Computed volume per atom and formation energy of crystals of three elements

GPAW 26.7.0 calculations with PBEsol give the volume per atom and formation energy of the 17 crystals of three elements listed here. The column of mean atomic mass follows directly from each formula.

| crystal | volume per atom (Å³) | mean atomic mass (u) | formation energy (eV/atom) |
|---|---|---|---|
| Si5Sn2C3 (Cm) | 15.72 | 41 | 0.2812 |
| TiV3Mo8 (P-4m2) | 15.89 | 81 | 0.2698 |
| CsK2Na (P4/mmm) | 69.08 | 59 | 0.0207 |
| Ta2VW3 (Cmmm) | 15.81 | 161 | -0.0522 |
| Hf4TlSn2 (Cmmm) | 21.50 | 165 | -0.0801 |
| CdSiP2 (I-42d) | 20.92 | 51 | -0.2121 |
| MgZn2Au (Heusler) | 15.51 | 88 | -0.2408 |
| GaIn4Te5 (C2/m) | 28.06 | 117 | -0.2715 |
| TiAl6Ni (C2/m) | 14.84 | 34 | -0.2723 |
| NaBiTe2 (R3m) | 39.72 | 122 | -0.3010 |
| ZrCuSn2 (P4/nmm) | 19.47 | 98 | -0.4085 |
| ZnHgSe2 (R3m) | 25.52 | 106 | -0.4191 |
| La2In8Ir (P4/mmm) | 24.31 | 126 | -0.4779 |
| TiMoSi4 (P2/c) | 13.54 | 43 | -0.5917 |
| ZrCu2P2 (P-3m1) | 15.09 | 56 | -0.7294 |
| W2MoO9 (P4/mmm) | 13.68 | 51 | -2.0685 |
| AlPO4 (P-42_1m) | 8.15 | 20 | -2.2541 |

Among these crystals, CsK2Na shows the largest volume per atom and AlPO4 the smallest, with 69.08 Å³ and 8.15 Å³. Mean atomic mass and volume per atom tend to increase together across the table. Ta2VW3 and CsK2Na run against this trend. The mean atomic mass of Ta2VW3 is higher (161 u against 59 u), but its volume per atom is smaller (15.81 Å³ against 69.08 Å³).